# Change in volume per atom and distance to the site's neighbours in hafnium-doped crystals that contain tellurium, calculated values

Calculated data: change in volume per atom and distance to the site's neighbours of 9 hafnium-doped crystals that contain tellurium. Method: r2SCAN+rVV10. Program: unnamed code.

| crystal | crystal structure | defect | change in volume (%) | mean distance to neighbours (Å) |
|---|---|---|---|---|
| Bi3SbTe6 | R3m | Hf-doped, cell of 40 atoms | -0.348 | 2.918 |
| Ge2BiSbTe5 | R3m | Hf-doped, cell of 36 atoms | -0.573 | 2.915 |
| GeSb4Te6S | P-3m1 | Hf-doped, cell of 36 atoms | 0.218 | 2.909 |
| GeSb2Te4 | R3m | Hf-doped, cell of 28 atoms | -0.221 | 2.905 |
| Ge2Sb2Te5 | P-3m1 | Hf-doped, cell of 36 atoms | -0.380 | 2.904 |
| MoTe2 | P6_3/mmc | Hf-doped, cell of 24 atoms | 1.730 | 2.834 |
| CdTe | zinc blende | Hf-doped, cell of 32 atoms | 0.612 | 2.805 |
| ZnTe | zinc blende | Hf-doped, cell of 32 atoms | 1.694 | 2.787 |
| WMoTe3S | P3m1 | Hf-doped, cell of 24 atoms | 2.396 | 2.674 |

The distance to the site's neighbours mostly runs against the change in volume per atom. A larger change in volume per atom tends to mean a smaller distance to the site's neighbours. Compare Hf-doped GeSb4Te6S with Hf-doped Ge2Sb2Te5. Hf-doped GeSb4Te6S has the larger change in volume per atom (0.218 % against -0.380 %), but its distance to the site's neighbours is larger (2.909 Å against 2.904 Å). Hf-doped WMoTe3S has the largest change in volume per atom in the table, 2.396 %. Hf-doped Ge2BiSbTe5 has the smallest change in volume per atom, -0.573 %.